# Calculated volumes per atom across crystals with the rock-salt structure

We compute the volumes per atom of 10 crystals with the rock-salt structure with rev-vdW-DF2, using Quantum ESPRESSO, and collect the results in the table. We derive the mean atomic mass from the formula, not from the calculations.

| crystal | mean atomic mass (u) | volume per atom (Å³) |
|---|---|---|
| HgI | 163.75 | 33.6 |
| PbSe | 143.09 | 29.3 |
| PbS | 119.63 | 26.3 |
| SnSe | 98.84 | 27.3 |
| TaN | 97.48 | 10.7 |
| TaC | 96.48 | 11.1 |
| GaSb | 95.74 | 24.0 |
| GeSe | 75.80 | 22.4 |
| HBr | 40.46 | 14.3 |
| BN | 12.41 | 5.4 |

At 33.6 Å³, the volume per atom of HgI exceeds that of every other crystal here, and at 5.4 Å³, the volume per atom of BN falls below all the rest. Crystals with a larger volume per atom mostly have a higher mean atomic mass as well. GeSe and TaN run against this tendency: GeSe has the larger volume per atom of the two (22.4 Å³ against 10.7 Å³), yet its mean atomic mass, 75.80 u, is lower than that of TaN, 97.48 u. Averaged over the 3 crystals that contain selenium, the volume per atom comes to 26.3 Å³, against 17.9 Å³ for the rest. The series GeSe 22.4 Å³, SnSe 27.3 Å³, PbSe 29.3 Å³ shows a steady rise in the volume per atom as the element changes down its group.